### Films that contain germanium and their work function and density of states near the Fermi level

The table lists the work function and density of states near the Fermi level of 14 films that contain germanium. All values were calculated with PBEsol in VASP. The geometries used here were relaxed with another method, PBE.

```
crystal,crystal structure,film,work function (eV),DOS within 0.2 eV of the Fermi level (states/eV per atom)
Ti3Ag2PdGe3(10-10),–,"12 Å, Pd at the surface",3.8,0.801
W2Si2GeSn(110),–,"9 Å, Sn at the surface",4.5,0.709
PdIrGe(100),P4/nmm,7.8 Å,5.0,0.698
TiMoSi2Ge2(100),C2,6.3 Å,4.4,0.697
LaPt2SiGe(100),P4/nmm,6.5 Å,4.0,0.641
HfTiSi2Ge2(110),F222,4.4 Å,4.6,0.616
MnNi2Ge2(001),Cmcm,14.9 Å,4.8,0.580
TiNbSi2Ge2(100),C2,6.5 Å,4.3,0.573
NiPdSiGe(010),Pmc2_1,6.1 Å,4.3,0.540
WSiGe(010),Cmcm,12.1 Å,4.4,0.527
MoGe2(010),Pnma,7.0 Å,4.6,0.471
PdGe(001),Pnma,12.7 Å,4.5,0.443
Ge3C(11-20),R3m,7.3 Å,4.3,0.232
GeSn(0001),R-3m,"21.5 Å, H-capped",4.6,0.035
```

The largest value of the density of states near the Fermi level is 0.801 states/eV per atom, for Ti3Ag2PdGe3(10-10). The smallest is 0.035 states/eV per atom, for GeSn(0001). Knowing the density of states near the Fermi level does not help to predict the work function in this set. The 4 crystals that contain titanium have a mean density of states near the Fermi level of 0.672 states/eV per atom. The others have a mean of 0.488 states/eV per atom.